### Crystals that contain sulfur, with calculated mean nearest-neighbour distance, density, formation energy and band gap

Calculations with r2SCAN+rVV10 in VASP 6.6.1 gave the mean nearest-neighbour distance, density, formation energy and band gap of the 13 crystals that contain sulfur listed here.

```
crystal            mean nearest-neighbour distance (Å)  density (g/cm³)  formation energy (eV/atom)  band gap (eV)
WTeS (R3m)                                      2.5220              8.9                     −0.4529            0.8
ZrSnS4 (P2/m)                                   2.5563              4.1                     −1.1559            0.3
Cr2SCl2O (Pmm2)                                 2.2288              3.4                     −1.4707            1.0
Ge2SnSb2S6 (R3m)                                2.6051              4.5                     −0.2779            0.0
Mo4Te5Se2S (Cm)                                 2.5856              7.1                     −0.4725            0.5
YPbPS (P4/mmm)                                  2.8891              6.1                     −1.2820            0.0
Ti2CS2 (I4/mmm)                                 2.2327              3.2                     −0.9537            0.0
TiSnS4 (P2/m)                                   2.4723              3.8                     −1.0110            0.0
PbSnS2 (Amm2)                                   2.6365              6.5                     −0.6252            0.7
Hf2TiS6 (P-31m)                                 2.4661              5.2                     −1.7742            0.8
Ga2TeS2 (I4_1md)                                2.3421              4.4                     −0.7241            2.4
Sn6Te2Se3S (C2/m)                               2.9762              6.1                     −0.3784            0.0
BS (wurtzite)                                   1.9009              3.0                      0.4084            0.0
```

The density ranged from 3.0 g/cm³ for BS to 8.9 g/cm³ for WTeS. Crystals with a higher density tended to have a larger mean nearest-neighbour distance as well. Compared with YPbPS, WTeS had a higher density, 8.9 g/cm³ against 6.1 g/cm³, but a smaller mean nearest-neighbour distance, 2.5220 Å against 2.8891 Å, contrary to the tendency.